**Table of mean nearest-neighbour distance and ionisation energy for sheets that contain molybdenum**

Listed below are the calculated mean nearest-neighbour distance and ionisation energy of 7 sheets that contain molybdenum. All values come from revTPSS calculations carried out in VASP.

| crystal | mean nearest-neighbour distance (Å) | ionisation energy (eV) |
|---|---|---|
| WMoTe4 | 2.71 | 4.835 |
| W2MoTe4Se2 | 2.63 | 4.874 |
| W2MoTe2Se2S2 | 2.50 | 5.103 |
| WMoSe4 | 2.52 | 5.271 |
| W2MoSe2S4 | 2.43 | 5.576 |
| WMoS4 | 2.40 | 5.835 |
| MoO3 | 1.77 | 8.530 |

The highest ionisation energy in the table belongs to MoO3, at 8.530 eV, and the lowest to WMoTe4, at 4.835 eV. Crystals with a higher ionisation energy tend to have a smaller mean nearest-neighbour distance. The tendency does not hold for every pair. For WMoSe4, the ionisation energy is higher than for W2MoTe2Se2S2 (5.271 eV and 5.103 eV), but the mean nearest-neighbour distance is larger (2.52 Å and 2.50 Å). Averaged over the 3 crystals that contain tellurium, the ionisation energy is 4.937 eV. For the remaining crystals the mean is 6.303 eV.